The table lists the formation energy and mean nearest-neighbour distance of 8 crystals that contain gold, calculated with PET-MAD-S 1.6 in UPET 0.3.1.

| crystal | formation energy (eV/atom) | mean nearest-neighbour distance (Å) |
|---|---|---|
| Ag2AuBi (F-43m) | 0.1078 | 2.99 |
| AlAuPt2F12 (P-1) | -1.9503 | 1.89 |
| InAu2Bi (P-6m2) | -0.1250 | 2.85 |
| K2Au2GeSe4 (Fddd) | -0.7421 | 2.64 |
| AuPdSn8 (P2/c) | -0.0583 | 2.83 |
| In2Au2PdSb (P-4m2) | -0.1188 | 2.80 |
| InAu2 (P6_3/mmc) | -0.0852 | 2.80 |
| Au3PdSn2 (C2/m) | -0.0891 | 2.73 |

Among the listed crystals, the mean nearest-neighbour distance of Ag2AuBi is largest and that of AlAuPt2F12 is smallest, with 2.99 Å and 1.89 Å respectively. A tendency is seen for the formation energy to be higher where the mean nearest-neighbour distance is larger. An exception to this tendency is InAu2Bi: its mean nearest-neighbour distance is larger than that of InAu2 (2.85 Å against 2.80 Å), yet its formation energy is lower (-0.1250 eV/atom against -0.0852 eV/atom).